Below are elastic constant C13, elastic constant C11 and mean nearest-neighbour distance of 9 crystals of two elements. All values were calculated with PET-OMat-S using UPET.

| crystal | C13 (GPa) | C11 (GPa) | mean nearest-neighbour distance (Å) |
|---|---|---|---|
| Li3As (P6_3/mmc) | 0.6 | 88.9 | 2.550 |
| Li5Zr2 (R-3m) | 12.8 | 48.3 | 2.720 |
| CeY (R-3m) | 16.8 | 67.7 | 3.512 |
| NaIn2 (P6/mmm) | 17.7 | 40.6 | 3.153 |
| Fe3Pd (P-6m2) | 67.9 | 318.6 | 2.437 |
| Ta2Al3 (P4/m) | 99.9 | 241.6 | 2.705 |
| Cu5Pt (R-3m) | 106.2 | 121.7 | 2.411 |
| Hf8N5 (P-4m2) | 119.6 | 361.4 | 2.216 |
| TaP (WC type) | 135.8 | 291.2 | 2.543 |

- CeY has the largest mean nearest-neighbour distance in the table, 3.512 Å, and Hf8N5 the smallest, 2.216 Å.
- As a rule, the entries with larger mean nearest-neighbour distances show lower elastic constants C11.
- Counterexample: TaP, mean nearest-neighbour distance 2.543 Å, elastic constant C11 291.2 GPa, against Cu5Pt, mean nearest-neighbour distance 2.411 Å, elastic constant C11 121.7 GPa. The mean nearest-neighbour distance is larger for TaP, the elastic constant C11 higher.
- A pair close in mean nearest-neighbour distance is Li5Zr2 and Ta2Al3 (2.720 Å, 2.705 Å). Their elastic constants C11 are 48.3 GPa and 241.6 GPa.